The following table contains volume per atom and lattice parameter c for 9 crystals of space group P2_1 that contain oxygen. The values were calculated with CP2K 2026.2 at the PBEsol level.

| crystal | volume per atom (Å³) | c (Å) |
|---|---|---|
| TiNbNO3 | 10.2 | 5.1132 |
| HfNbNO3 | 11.0 | 5.2490 |
| YTaO4 | 11.6 | 5.3190 |
| YNbO4 | 11.9 | 5.3416 |
| SiGeN2O | 13.0 | 5.4071 |
| TiGeN2O | 15.6 | 5.8012 |
| SiGeO4 | 15.7 | 5.1229 |
| Ba2SiGeO6 | 16.8 | 5.7017 |
| SnSiO4 | 17.5 | 7.5269 |

The lattice parameter c ranges from 5.1132 Å for TiNbNO3 to 7.5269 Å for SnSiO4. Crystals with a larger volume per atom tend to have a larger lattice parameter c as well. An exception is formed by SiGeO4 and YNbO4: the volume per atom of SiGeO4 (15.7 Å³) is larger than that of YNbO4 (11.9 Å³), yet its lattice parameter c (5.1229 Å) is smaller than that of YNbO4 (5.3416 Å). Calculations of this kind do not show whether all of these crystals can be made. Some of them exist only on paper.